For 16 crystals that contain gold the calculated Young's modulus, Debye temperature, Poisson's ratio and density are given below. The calculations used MACE-MPA-0 and were run in MACE.

```
crystal                Young's modulus (GPa)  elastic Debye temperature (K)  Poisson's ratio  density (g/cm³)
NiAu2Pt (P2/m)                           118                          211.8            0.386            17.05
InCuAu2 (Pmmm)                            48                          145.8            0.423            13.57
InCuAgAu (Pmm2)                           54                          169.4            0.391            11.31
AuPdBi8 (C222)                            25                           97.5            0.423            11.08
CuAuSnBi (P2/m)                           52                          157.4            0.371            10.68
SrCaAu4O8 (I-4)                          103                          292.1            0.305             8.78
ZnAlAu (half-Heusler)                     48                          178.8            0.408             8.56
Au2Se3 (Fdd2)                             29                          129.5            0.350             8.09
Y2ScAu3O6 (C2/m)                          97                          283.7            0.360             7.79
Li4AlAgAu2 (R-3m)                         43                          195.3            0.364             7.62
LaAuSe2 (Pnnm)                            36                          149.1            0.354             7.11
ZnAu2SiSe2S2 (C2)                         35                          167.3            0.370             6.40
Cs2AuPI6 (P4/mmm)                         24                          130.2            0.270             5.19
CsRb5Au2Ge8 (Pmm2)                        23                          141.2            0.286             4.61
Li2Mg3Au (P-3m1)                          62                          300.8            0.253             4.32
RbK2AuO (P4/mmm)                          26                          168.9            0.234             4.04
```

Crystals with a higher density tend to have a higher Poisson's ratio as well, though not in every case. Compare SrCaAu4O8 and ZnAu2SiSe2S2: density 8.78 g/cm³ and 6.40 g/cm³, Poisson's ratio 0.305 and 0.370. Here the crystal with the higher density has the lower Poisson's ratio, against the trend. The highest density in the table belongs to NiAu2Pt (17.05 g/cm³), the lowest to RbK2AuO (4.04 g/cm³).